For 11 crystals that contain germanium, the volumes per atom were calculated with LDA in SIESTA. The results are listed in the table below. The mean atomic mass is not a calculated result. It follows directly from the chemical formula.

| crystal | structure | volume per atom (Å³) | mean atomic mass (u) |
|---|---|---|---|
| Sc4Ge2Te5Se3 | R3m | 25.4 | 85.7 |
| CsRb5Au2Ge8 | Pmm2 | 30.9 | 96.0 |
| TaVGe4 | Pmc2_1 | 15.6 | 87.1 |
| Zr2Si3GeC4 | R3m | 13.5 | 38.7 |
| GePbP2 | P3m1 | 26.5 | 85.4 |
| Si3Ge2SnC2 | R3m | 15.6 | 46.5 |
| CoGe2 | Cmce | 13.8 | 68.1 |
| Zr2TiGeO8 | Cm | 12.8 | 35.9 |
| Co2Pt2SiGe3 | Pm | 14.0 | 94.3 |
| Ge3SnS4 | Cm | 20.2 | 58.1 |
| ScNbSiGeO8 | I-4m2 | 10.6 | 30.5 |

As a rule, a higher mean atomic mass goes with a larger volume per atom, though not in every case. The tendency does not hold for Co2Pt2SiGe3 and GePbP2. The mean atomic mass of Co2Pt2SiGe3, 94.3 u, is higher than that of GePbP2, 85.4 u, but its volume per atom, 14.0 Å³, is smaller than the 26.5 Å³ of GePbP2. The 4 crystals that contain silicon have a mean volume per atom of 13.4 Å³. For the others the mean is 20.7 Å³. TaVGe4 and GePbP2 have nearly the same mean atomic mass (87.1 u and 85.4 u) but clearly different volumes per atom (15.6 Å³ and 26.5 Å³).